Crystals that contain oxygen: band gap and effective hole mass

Calculated values of band gap and effective hole mass are tabulated for 13 crystals that contain oxygen. The method is PBEsol and the program CP2K. All structures were first relaxed using PBE. With PBEsol, calculated band gaps tend to come out smaller than those measured. Calculations of this sort leave open whether all these crystals can be made. Some have so far existed only on paper.

```
crystal	band gap (eV)	hole mass (mₑ)
TlAu7O4 (C2/m)	0.546	0.38
LaYAl2O6 (I-42m)	3.503	1.04
KLuTi2O6 (Amm2)	2.377	1.55
LuAl2BiO6 (R3)	2.748	1.56
Ge2Sn3O10 (Cmmm)	0.459	1.58
ScTi2TaO8 (I-4)	2.788	1.71
HfGeO4 (I4_1md)	1.696	1.73
GaFe3O6 (R3)	0.693	1.74
Ta2ZnO6 (P4_2/mnm)	2.718	1.81
ScNbO4 (Cmmm)	2.019	2.06
Li2TiMoO6 (R3)	2.634	2.06
Ta3VO10 (Pm)	0.878	2.15
WSnO5 (Pmn2_1)	0.782	2.51
```

No clear link between the effective hole mass and the band gap can be seen here. LuAl2BiO6 (1.56 mₑ) and Ge2Sn3O10 (1.58 mₑ) are close in effective hole mass. Their band gaps, 2.748 eV and 0.459 eV, are not.